For 11 crystals of space group Pmmm that contain cobalt, we calculated the lattice parameter a and formation energy. The calculations used LDA and were carried out in GPAW. No calculation was needed for the mean atomic mass. The chemical formula fixes it.

| crystal | mean atomic mass (u) | a (Å) | formation energy (eV/atom) |
|---|---|---|---|
| MgCoO2 | 28.8 | 2.85 | -1.89 |
| YScGa10Co2 | 67.8 | 4.08 | -0.54 |
| TiCoNiIr | 89.4 | 3.59 | -0.54 |
| TaCoNiIr | 122.7 | 3.64 | -0.46 |
| TaCoIrRu | 133.3 | 3.74 | -0.41 |
| NbCoNiIr | 100.7 | 3.64 | -0.40 |
| SrHfGa10Co2 | 77.2 | 4.10 | -0.38 |
| NbCoIrRu | 111.3 | 3.73 | -0.35 |
| CoIrRuW | 134.0 | 3.69 | -0.18 |
| CoNiIrW | 123.4 | 3.61 | -0.15 |
| CoNiIrMo | 101.4 | 3.61 | -0.12 |

SrHfGa10Co2 has the largest lattice parameter a in the table. The smallest belongs to MgCoO2. For this set of crystals, the mean atomic mass does not track the lattice parameter a. These results say nothing about whether each crystal can be made. Some of them are purely theoretical.